You'll find 9 crystals that contain oxygen listed below together with their band gap, mean nearest-neighbour distance and density, each calculated with PBE+D3 using CP2K.

```
crystal           band gap (eV)  mean nearest-neighbour distance (Å)  density (g/cm³)
SiCO4 (P2_1)              5.851                               1.4622             2.88
AlClO (Pmmn)              5.616                               2.0147             2.88
SiGeO4 (Pc)               4.462                               1.6578             3.15
GeCO4 (P2_1)              3.456                               1.5238             3.89
LaGaO3 (Imma)             3.141                               2.0787             7.03
SnO2 (P6_222)             1.768                               1.9531             3.64
AlAgO2 (R-3m)             1.427                               1.9746             6.22
MgZn2Cd3O6 (Cm)           0.327                               2.0488             5.64
Li2SiPbO4 (Pmmm)          0.000                               1.9600             6.04
```

On the whole, crystals with a higher density have a smaller band gap, though not without exceptions. There are exceptions, such as LaGaO3 compared with MgZn2Cd3O6. The density is higher for LaGaO3, at 7.03 g/cm³ rather than 5.64 g/cm³, and yet the band gap is larger, at 3.141 eV rather than 0.327 eV.